Computed surface energy and minimum direct gap for a set of films that contain oxygen

Calculated values (PBEsol, Quantum ESPRESSO) of the surface energy and minimum direct gap are tabulated for 11 films that contain oxygen.

```
crystal           crystal structure    film  surface energy (J/m²)  minimum direct gap (eV)
Y2Si2O7(010)                 P2_1/c  10.8 Å                    1.1                    4.192
MgSiO3(001)                    C2/c   9.8 Å                    1.1                    3.198
ScNbO4(100)                  Pmn2_1   5.1 Å                    1.0                    3.189
TaBiO4(110)                I4_1/amd   7.9 Å                    0.7                    3.087
CdPbO2(010)                  P2_1/m   4.0 Å                    0.5                    2.509
ScGa2InO6(10-10)              P-3m1  11.5 Å                    1.0                    2.001
ScAuO2(10-10)              P6_3/mmc  13.9 Å                    0.8                    1.999
Zn2GeSn2O8(100)                C2/m  15.6 Å                    0.3                    1.818
GaAuO3(010)                      Cc  12.5 Å                    0.6                    1.425
ScInCu2O4(010)                 C2/m   6.5 Å                    1.0                    0.942
IrWO4(100)                  P-42_1m   9.2 Å                    1.3                    0.276
```

Of all entries, the minimum direct gap is largest for Y2Si2O7(010), at 4.192 eV, and smallest for IrWO4(100), at 0.276 eV. The surface energy does not follow the minimum direct gap in any clear way here.